**Formation energy, mean nearest-neighbour distance and density for a set of crystals that contain tantalum**

Calculations with SevenNet-l3i5 in SevenNet have given us the formation energy, mean nearest-neighbour distance and density of 11 crystals that contain tantalum, which are set out in the table below. The mean atomic mass in the table is not a result of the calculations but follows directly from the formula.

\begin{tabular}{lrrrrr}
\hline
crystal & structure & formation energy (eV/atom) & mean nearest-neighbour distance (Å) & mean atomic mass (u) & density (g/cm³) \\
\hline
TaMo & Cmmm & -0.136 & 2.76 & 138.4 & 13.5 \\
HfTa3C2N2 & P3m1 & -0.641 & 2.25 & 96.7 & 13.7 \\
Hf2TaC3 & P-3m1 & -0.920 & 2.28 & 95.7 & 13.1 \\
Ti3Ta3Si2C4 & P3m1 & -0.763 & 2.25 & 65.9 & 8.7 \\
TaMoC2 & Pmm2 & -0.173 & 2.23 & 75.2 & 11.4 \\
CaTaO3 & I4/mcm & -2.815 & 2.13 & 53.8 & 7.1 \\
TiTaC2 & P4/mmm & -0.834 & 2.20 & 63.2 & 9.8 \\
MgHfTa2O8 & C2 & -2.973 & 1.95 & 57.7 & 8.5 \\
Rb3KTa4O12 & Cm & -2.634 & 2.10 & 60.6 & 5.9 \\
Ta3CN2 & Cm & -0.857 & 2.23 & 97.1 & 14.5 \\
TaZn2 & cubic Laves & -0.103 & 2.66 & 103.9 & 11.5 \\
\hline
\end{tabular}

- Among these crystals, Ta3CN2 has the highest density, at 14.5 g/cm³, while Rb3KTa4O12 has the lowest, at 5.9 g/cm³.
- As the mean atomic mass becomes higher, the density generally becomes higher as well, though a few crystals may depart from this pattern.
- This tendency does not hold everywhere. TaMo has a higher mean atomic mass than Ta3CN2 (138.4 u against 97.1 u), yet its density of 13.5 g/cm³ is lower than the 14.5 g/cm³ of Ta3CN2.
- Although the atoms of TaMo are heavier, it is the less dense of the two because they take up more room, with a volume per atom of 17.00 Å³ against 11.09 Å³ for Ta3CN2. Since density is the mean atomic mass divided by the volume per atom, the larger volume accounts for the result.
- Taking the mean density separately, we obtain 7.2 g/cm³ for the 3 crystals that contain oxygen and 12.0 g/cm³ for all others.

Calculations of this kind do not show whether all of these crystals can actually be made, and some of them exist only on paper.